The elastic constant C33, Debye temperature and elastic constant C13 of 12 crystals of three elements were calculated with MACE-MPA-0 in MACE and are tabulated below.

\begin{tabular}{lrrrr}
\hline
crystal & structure & C33 (GPa) & elastic Debye temperature (K) & C13 (GPa) \\
\hline
Hg3Te2S & I-4m2 & 48 & 146.30 & 32.47 \\
CaTeO4 & P6\_222 & 99 & 283.34 & 29.24 \\
TaVSi2 & R-3m & 150 & 383.36 & 102.57 \\
LaAl3Ag2 & P6/mmm & 170 & 329.04 & 57.27 \\
Cu3Pd3Sn2 & P-6m2 & 192 & 264.30 & 86.55 \\
AgBO2 & I-42d & 229 & 532.68 & 135.31 \\
TiCo4Mo & R-3m & 278 & 436.86 & 112.22 \\
CoCuPt & P3m1 & 306 & 331.67 & 109.92 \\
Al6WO12 & R-3 & 331 & 721.33 & 160.36 \\
TaNbN & P31m & 380 & 407.16 & 217.05 \\
Zr2CrN3 & I4/mmm & 405 & 589.15 & 140.74 \\
AlRhRu & P3m1 & 446 & 462.39 & 151.09 \\
\hline
\end{tabular}

Hg3Te2S has the lowest Debye temperature (146.30 K), and Al6WO12 the highest (721.33 K). A higher elastic constant C13 tends to go with a higher Debye temperature. The tendency does not hold for TaNbN and AgBO2: the elastic constant C13 of TaNbN is higher (217.05 GPa against 135.31 GPa), while its Debye temperature is lower (407.16 K against 532.68 K).